### Calculated band gaps of crystals of space group P4/mmm

For 8 crystals of space group P4/mmm, the table shows band gaps. These are results of PBE+SOC calculations run in GPAW. Geometries come from an earlier relaxation with PBE. The mean atomic mass comes from the formula, not from the calculations.

```
crystal,band gap (eV),mean atomic mass (u)
BaMgF4,5.044,40
BaCaF4,6.204,42
BaSrF4,6.459,50
BaCdF4,3.774,54
RuW,0.000,142
RhW,0.000,143
IrRu,0.000,147
PdPt,0.000,151
```

Crystals with a higher mean atomic mass mostly have a smaller band gap. BaSrF4 and BaMgF4 are an exception. The mean atomic mass of BaSrF4, 50 u, exceeds that of BaMgF4, 40 u, yet the band gap of BaSrF4 is larger: 6.459 eV against 5.044 eV. Mean band gap: 5.370 eV for the 4 crystals that contain fluorine, 0.000 eV for the rest. The band gap increases step by step in BaMgF4 5.044 eV, BaCaF4 6.204 eV, BaSrF4 6.459 eV, a series in which one element descends one group.